Calculated lattice parameter a, formation energy and lattice thermal conductivity at 300 K of crystals of space group Pmm2 that contain phosphorus

The values in the table were not taken from experiment but calculated with PBEsol in the unnamed code: they gave the lattice parameter a, formation energy and lattice thermal conductivity at 300 K of 9 crystals of space group Pmm2 that contain phosphorus.

```json
[
  {"crystal": "In6Sb5P", "a (Å)": 4.53, "formation energy (eV/atom)": -0.08, "lattice thermal conductivity at 300 K (W/(m K))": 7},
  {"crystal": "GaIn5BiP5", "a (Å)": 4.19, "formation energy (eV/atom)": -0.14, "lattice thermal conductivity at 300 K (W/(m K))": 4},
  {"crystal": "Ga6Sb5P", "a (Å)": 4.25, "formation energy (eV/atom)": -0.14, "lattice thermal conductivity at 300 K (W/(m K))": 14},
  {"crystal": "GaIn5SbP5", "a (Å)": 4.17, "formation energy (eV/atom)": -0.18, "lattice thermal conductivity at 300 K (W/(m K))": 11},
  {"crystal": "GaIn5AsP5", "a (Å)": 4.12, "formation energy (eV/atom)": -0.22, "lattice thermal conductivity at 300 K (W/(m K))": 21},
  {"crystal": "GaIn3P4", "a (Å)": 4.07, "formation energy (eV/atom)": -0.24, "lattice thermal conductivity at 300 K (W/(m K))": 37},
  {"crystal": "Ga2In2AsP3", "a (Å)": 4.02, "formation energy (eV/atom)": -0.27, "lattice thermal conductivity at 300 K (W/(m K))": 26},
  {"crystal": "Al3InAsP3", "a (Å)": 3.97, "formation energy (eV/atom)": -0.44, "lattice thermal conductivity at 300 K (W/(m K))": 27},
  {"crystal": "Al3GaAsP3", "a (Å)": 3.90, "formation energy (eV/atom)": -0.49, "lattice thermal conductivity at 300 K (W/(m K))": 38}
]
```

In this set, the lattice thermal conductivity at 300 K ranged from 4 W/(m K) for GaIn5BiP5 to 38 W/(m K) for Al3GaAsP3. Crystals with a higher formation energy mostly had a lower lattice thermal conductivity at 300 K, though the tendency was not strict.

For In6Sb5P compared with GaIn5BiP5, the tendency was reversed. The formation energy was -0.08 eV/atom against -0.14 eV/atom, while the lattice thermal conductivity at 300 K was 7 W/(m K) against 4 W/(m K), so In6Sb5P had the higher formation energy and still the higher lattice thermal conductivity at 300 K. The 3 crystals that contain antimony had a mean lattice thermal conductivity at 300 K of 11 W/(m K), against 26 W/(m K) for the rest.